## Calculated lattice parameter a, density and formation energy of crystals of space group C222 that contain oxygen

The lattice parameter a, density and formation energy shown here for 10 crystals of space group C222 that contain oxygen come from SevenNet-0 calculations run in SevenNet 0.13.0. The mean atomic mass is taken from the formula rather than from the calculations.

```
crystal     a (Å)  mean atomic mass (u)  density (g/cm³)  formation energy (eV/atom)
TiC2O6      4.288                    19              2.7                       -1.58
TiSi2O6     5.171                    22              2.3                       -2.91
Si4GeSnO12  5.197                    28              2.9                       -2.37
ZrHfSi2O8   5.344                    38              5.3                       -2.85
TiGe2O6     5.443                    32              2.9                       -2.11
ZrHfGe2O8   5.516                    45              5.9                       -2.46
Zr2HfGeO8   5.594                    47              5.7                       -2.93
Zr2HfNbO8   5.692                    48              5.6                       -3.16
Hf2GeO6     6.059                    58              4.4                       -2.77
Zr2GeO6     6.136                    39              2.8                       -2.62
```

The density and the mean atomic mass mostly move together, so a higher density usually means a higher mean atomic mass. ZrHfGe2O8 doesn't follow this tendency: its density is higher than that of Hf2GeO6 (5.9 g/cm³ against 4.4 g/cm³), yet its mean atomic mass is lower (45 u against 58 u). Why is Hf2GeO6 less dense than ZrHfGe2O8 when its atoms are heavier? Its volume per atom is 22.3 Å³, against 12.8 Å³ for ZrHfGe2O8. Density is mean atomic mass divided by that volume, so the larger volume decides it. On average, the density is 5.4 g/cm³ for the 5 crystals that contain hafnium and 2.7 g/cm³ for the rest. ZrHfGe2O8 comes out on top for density with 5.9 g/cm³, while TiSi2O6 sits at the bottom with 2.3 g/cm³. Going down a group, as in TiC2O6 2.7 g/cm³, TiSi2O6 2.3 g/cm³, TiGe2O6 2.9 g/cm³, the density doesn't change in one direction throughout.